**Computed band gaps across crystals of space group I-4**

The table lists the band gaps of 10 crystals of space group I-4, calculated with PBE in CP2K. Prior to these calculations, the structures were relaxed with LDA. The mean atomic mass is not a calculated result but follows from the formula.

```
crystal	mean atomic mass (u)	band gap (eV)
ZrSi5N8	24.55	3.430
SiGe5N8	35.95	2.541
Al2CdS4	42.09	3.110
Ge5SnN8	42.42	1.648
Zr2HfTiO8	44.73	3.462
HfGe5N8	46.69	1.698
Sc2CdS4	47.22	2.294
ZrHf2TiO8	52.01	3.480
Ga2CdS4	54.30	2.361
SrTiSnPbO6	55.74	2.753
```

ZrHf2TiO8 shows the largest band gap, 3.480 eV, while Ge5SnN8 shows the smallest band gap, 1.648 eV. The band gap and the mean atomic mass show no clear relation in this table.